Formation energy, band gap and lattice parameter a across crystals of space group I-42m

Below are formation energy, band gap and lattice parameter a of 9 crystals of space group I-42m. None of the values is measured. They were computed in VASP with OFR2. The formula determines the mean atomic mass. No calculation was involved.

<table>
<tr><th>crystal</th><th>formation energy (eV/atom)</th><th>band gap (eV)</th><th>mean atomic mass (u)</th><th>a (Å)</th></tr>
<tr><td>CdAu2SnTe4</td><td>-0.16</td><td>0.0</td><td>141.9</td><td>6.4029</td></tr>
<tr><td>CdAu2GeTe4</td><td>-0.11</td><td>0.0</td><td>136.2</td><td>6.3246</td></tr>
<tr><td>CdAu2SiTe4</td><td>-0.11</td><td>0.0</td><td>130.6</td><td>6.2821</td></tr>
<tr><td>TlCd2AgSe4</td><td>-0.43</td><td>0.0</td><td>106.6</td><td>6.1199</td></tr>
<tr><td>Cu2HgSiTe4</td><td>-0.12</td><td>0.2</td><td>108.3</td><td>6.1036</td></tr>
<tr><td>InCd2AgSe4</td><td>-0.56</td><td>0.4</td><td>95.4</td><td>6.0946</td></tr>
<tr><td>MgCd2HgSe4</td><td>-0.71</td><td>0.9</td><td>95.7</td><td>6.0468</td></tr>
<tr><td>GaCd2AgSe4</td><td>-0.57</td><td>0.6</td><td>89.8</td><td>6.0239</td></tr>
<tr><td>AlCd2AgSe4</td><td>-0.66</td><td>1.0</td><td>84.4</td><td>6.0206</td></tr>
</table>

The trend is negative. A larger band gap usually comes with a smaller lattice parameter a. The trend fails for MgCd2HgSe4 and GaCd2AgSe4. By band gap, MgCd2HgSe4 is ahead: 0.9 eV against 0.6 eV. By lattice parameter a, the result is larger for MgCd2HgSe4: 6.0468 Å against 6.0239 Å.